## Single layers: ionisation energy, electron affinity and net spin moment per atom

The table lists the ionisation energy, electron affinity and net spin moment per atom of 10 single layers, calculated with HSEsol in VASP 6.6.1. Structures were not relaxed with the method used here but earlier, with PBEsol.

| crystal | ionisation energy (eV) | electron affinity (eV) | net moment per atom (μB) |
|---|---|---|---|
| MnBi2S4 | 6.221 | 4.5 | 0.714 |
| CrI3 | 6.359 | 4.2 | 0.750 |
| CrBr3 | 7.526 | 4.3 | 0.750 |
| TiMnCl6 | 7.666 | 5.3 | 0.625 |
| CrBr2Cl | 7.749 | 4.4 | 0.750 |
| CoCl2 | 7.755 | 4.1 | 1.000 |
| NiCl2 | 7.969 | 4.1 | 0.667 |
| NiI2O8 | 9.748 | 6.8 | 0.182 |
| CuF2 | 9.947 | 5.3 | 0.333 |
| NiCl2O8 | 9.969 | 4.6 | 0.182 |

Splitting the table, the 3 crystals that contain nickel give a mean net spin moment per atom of 0.344 μB and the remaining ones 0.703 μB. In most cases, a crystal with a larger net spin moment per atom has a smaller electron affinity. CrBr2Cl goes against this tendency. Its net spin moment per atom is larger than that of NiCl2 (0.750 μB against 0.667 μB), yet its electron affinity, 4.4 eV, is larger than the 4.1 eV of NiCl2.